# A computational survey of distance to the site's neighbours and change in volume per atom in point defects in crystals that contain tin

This table lists 9 point defects in crystals that contain tin together with their distance to the site's neighbours and change in volume per atom, each computed with BEEF-vdW as implemented in VASP.

```
crystal      crystal structure                      defect  mean distance to neighbours (Å)  change in volume (%)
SnO2                      Pbcn  Br-doped, cell of 24 atoms                            2.558                   8.7
PtSn2                 fluorite  Au-doped, cell of 24 atoms                            2.932                   1.7
V3Sn                     Pm-3n                    16.7% Mo                            2.897                   1.6
Pt3Sn4                    R-3m                    6.25% Pb                            3.011                   0.8
Cu2ZnSnS4                  I-4  Rh-doped, cell of 32 atoms                            2.325                  -0.1
InNi3Sn2                P6/mmm  Mg-doped, cell of 36 atoms                            2.683                  -0.4
CdAg2SnSeS3                 Cm  Zn-doped, cell of 32 atoms                            2.439                  -0.5
Pt2Sn3                P6_3/mmc                    4.17% Ga                            3.050                  -0.9
Pd9Sn2Bi                P4/mmm  Zn-doped, cell of 24 atoms                            2.847                  -1.5
```

The change in volume per atom is largest for Br-doped SnO2, at 8.7 %, and smallest for Zn-doped Pd9Sn2Bi, at -1.5 %. The distance to the site's neighbours and the change in volume per atom do not appear to be related in any systematic way here.